For 8 sheets that contain aluminium, the table gives the mean nearest-neighbour distance, energy above the bulk and layer spacing as we calculate them with PET-OMAD-S+D3(BJ), using UPET.

```
crystal         form  mean nearest-neighbour distance (Å)  energy above the bulk (J/m²)  layer spacing (Å)
AlClO       3 layers                                2.004                           0.3             7.6062
AlCl3       2 layers                                2.313                           0.3             5.7035
Al2SeS      3 layers                                2.369                           0.4             7.8066
Mg2Al2Se5   2 layers                                2.441                           0.4            15.6503
Al2TeSe     3 layers                                2.530                           0.5             8.0631
Al2GaInSe6  2 layers                                2.420                           0.7             8.4402
AlB3P2N2    2 layers                                1.611                           0.5             6.1149
NbAlBr2N2   2 layers                                2.174                           0.6             5.4051
```

We see mean nearest-neighbour distance and layer spacing move together in most rows: a crystal with a larger mean nearest-neighbour distance usually has a larger layer spacing. AlCl3 and AlClO go against this tendency: AlCl3 has the larger mean nearest-neighbour distance (2.313 Å against 2.004 Å), yet its layer spacing is smaller, 5.7035 Å against 7.6062 Å.

Likewise, NbAlBr2N2 shows the larger mean nearest-neighbour distance (2.174 Å, compared with 1.611 Å for AlB3P2N2), while its layer spacing is smaller: 5.4051 Å against 6.1149 Å for AlB3P2N2. The layer spacing ranges from 5.4051 Å for NbAlBr2N2 to 15.6503 Å for Mg2Al2Se5.